Comparison of crystals of three elements by minimum direct gaps

We calculate minimum direct gaps for 8 crystals of three elements with G0W0@PBE, using ABINIT 10.8.3, and list them below. Structure relaxation precedes these calculations and uses PBE. The formula alone fixes the mean atomic mass, so no calculation enters that column.

```
crystal     structure  minimum direct gap (eV)  mean atomic mass (u)
K2IBr          P4/mmm                     5.30                 71.25
KNbO3            Amm2                     4.49                 36.00
Sc2InN3         P-3m1                     3.15                 41.13
RbAu3O2         P-3m1                     2.96                118.06
InAlN2          P-4m2                     1.82                 42.45
NaMgAs         P4/nmm                     1.60                 40.74
Mg2CdN2         P-3m1                     1.14                 37.81
TaFeSb   half-Heusler                     1.09                119.52
```

The minimum direct gap and the mean atomic mass show no clear relation here.